Calculated values of the minimum direct gap and formation energy are given below for 15 crystals that contain molybdenum. They were obtained with PBE, using GPAW.

| crystal | structure | minimum direct gap (eV) | formation energy (eV/atom) |
|---|---|---|---|
| CaLaTlMoO6 | F-43m | 1.85 | -2.2420 |
| Sr2RuMoO6 | I4/m | 0.37 | -2.1645 |
| W3MoO12 | Pmm2 | 0.35 | -2.0950 |
| W3MoO12 | P4 | 0.42 | -2.0947 |
| WMoO6 | Cmm2 | 1.13 | -2.0505 |
| WMoO6 | P2_1/m | 0.16 | -2.0342 |
| WMoPb2O8 | I-4 | 3.00 | -1.8789 |
| MgMoPb2O6 | C2/m | 1.87 | -1.7831 |
| MgMoPb2O6 | Fm-3m | 1.82 | -1.7690 |
| InAgMo2O8 | I-4 | 0.85 | -1.5948 |
| CdMoSnO6 | P312 | 2.08 | -1.5587 |
| MoSiH2O6 | R-3 | 1.59 | -1.4641 |
| CrMoTeO9 | Amm2 | 0.42 | -1.2359 |
| MoGeH2O6 | R-3 | 1.72 | -1.2093 |
| MoTeSO9 | Amm2 | 0.39 | -0.9332 |

Within this set of crystals, the minimum direct gap shows no evident dependence on the formation energy. At one end of the range lies WMoPb2O8, with a minimum direct gap of 3.00 eV, and at the other end lies WMoO6 (P2_1/m), with a minimum direct gap of 0.16 eV.